Computed elastic constant C12, elastic constant C11, transverse speed of sound and volume per atom for a set of crystals of space group P4/mmm that contain oxygen

We calculated the elastic constant C12, elastic constant C11, transverse speed of sound and volume per atom of 12 crystals of space group P4/mmm that contain oxygen at the PBEsol level with SIESTA 5.4.2. The values are listed in the table below.

| crystal | C12 (GPa) | C11 (GPa) | transverse speed of sound (km/s) | volume per atom (Å³) |
|---|---|---|---|---|
| CrWO6 | 57.7 | 592 | 4.70 | 12.7 |
| Ca6SiGeO2 | 26.3 | 138 | 4.23 | 20.4 |
| Li6BrClO2 | 33.0 | 100 | 4.00 | 12.0 |
| SrCaSn2O6 | 75.2 | 311 | 3.81 | 13.5 |
| SrFeO2 | 70.1 | 259 | 3.77 | 12.9 |
| Ba2ZrHfO6 | 81.2 | 334 | 3.77 | 14.5 |
| Ba2ZrTaO6 | 90.3 | 360 | 3.63 | 14.1 |
| SrSn2PbO6 | 80.5 | 294 | 3.44 | 13.8 |
| KRu2BiO6 | 107.6 | 304 | 3.26 | 12.0 |
| NaAgO | 30.5 | 76 | 2.56 | 15.4 |
| LiAgO | 12.9 | 153 | 2.49 | 11.9 |
| SiGePb6O2 | 35.5 | 110 | 1.44 | 24.5 |

KRu2BiO6 shows the highest elastic constant C12 of all entries, 107.6 GPa. At the other end of the range lies LiAgO, with 12.9 GPa. There is a broad tendency for the elastic constant C12 to increase with the elastic constant C11: entries with a higher elastic constant C11 mostly show a higher elastic constant C12. CrWO6 and KRu2BiO6 provide a counterexample. The elastic constant C11 of CrWO6 is higher (592 GPa against 304 GPa), but the elastic constant C12 of CrWO6 is lower (57.7 GPa against 107.6 GPa).